The table lists the mean nearest-neighbour distance and effective hole mass of 10 crystals of space group P4/mmm that contain oxygen. All values were calculated with rSCAN in VASP 6.6.1.

<table>
<tr><th>crystal</th><th>mean nearest-neighbour distance (Å)</th><th>hole mass (mₑ)</th></tr>
<tr><td>Ca2TaAlO6</td><td>2.03</td><td>1.2</td></tr>
<tr><td>BaZrAl2O6</td><td>2.00</td><td>1.9</td></tr>
<tr><td>HfTiPb2O6</td><td>2.14</td><td>0.5</td></tr>
<tr><td>TaAlSn2O6</td><td>2.06</td><td>0.4</td></tr>
<tr><td>ZrTiPb2O6</td><td>2.14</td><td>0.5</td></tr>
<tr><td>BaZrGa2O6</td><td>2.06</td><td>1.2</td></tr>
<tr><td>TiSnPb2O6</td><td>2.13</td><td>0.5</td></tr>
<tr><td>BaSc2ZrO6</td><td>2.14</td><td>1.0</td></tr>
<tr><td>Sr2NbAlO6</td><td>2.08</td><td>1.3</td></tr>
<tr><td>Ba2ZrSnO6</td><td>2.24</td><td>1.4</td></tr>
</table>

The mean nearest-neighbour distance is largest for Ba2ZrSnO6 (2.24 Å) and smallest for BaZrAl2O6 (2.00 Å). No clear tendency connects the mean nearest-neighbour distance with the effective hole mass in these crystals.

Calculations like these cannot tell whether every crystal here can be made. Some are known only on paper.